Results for point defects in crystals that contain nitrogen: outward shift of the neighbours and maximum shift of a host atom

For 9 point defects in crystals that contain nitrogen, the outward shift of the neighbours and maximum shift of a host atom were calculated with PBEsol. The calculations were performed with VASP, and the results are collected in the table.

```
crystal    crystal structure                                               defect  mean outward shift of neighbours (Å)  max. shift of a host atom (Å)
Ge3N4                   P31c            N vacancy (site 4 of 4), cell of 27 atoms                                  -0.1                           0.09
YSc2InN4                P2/m                   Sc-on-Y antisite, cell of 32 atoms                                  -0.1                           0.07
AlGa2N3               Cmc2_1            N vacancy (site 3 of 3), cell of 23 atoms                                  -0.1                           0.10
TaMoN2                 P-3m1                  Ta-on-Mo antisite, cell of 36 atoms                                   0.0                           0.03
Hf3Sn3N8                R-3m  N vacancy (next to 2 Hf and 2 Sn), cell of 27 atoms                                   0.0                           0.16
Ti8CN3                 P-4m2           Ti vacancy (site 3 of 4), cell of 23 atoms                                   0.0                           0.14
Ga2InN3               P6_3mc                         In vacancy, cell of 35 atoms                                   0.0                           0.19
BaSi6N8O                Imm2   Si vacancy (next to 3 N and 1 O), cell of 31 atoms                                   0.1                           0.24
Mg2SiSnN4                I-4                         Sn vacancy, cell of 31 atoms                                   0.3                           0.25
```

With 0.25 Å, the Sn vacancy in Mg2SiSnN4 has the largest maximum shift of a host atom of all crystals in the table, whereas the maximum shift of a host atom of the Ta-on-Mo antisite in TaMoN2 is smallest, at 0.03 Å. Where the maximum shift of a host atom is larger, the outward shift of the neighbours is mostly larger too. One deviation from the trend is found when the N vacancy in AlGa2N3 is compared with the Ta-on-Mo antisite in TaMoN2: with a larger maximum shift of a host atom (0.10 Å against 0.03 Å), the N vacancy in AlGa2N3 nevertheless has an outward shift of the neighbours that is smaller (-0.1 Å against 0.0 Å).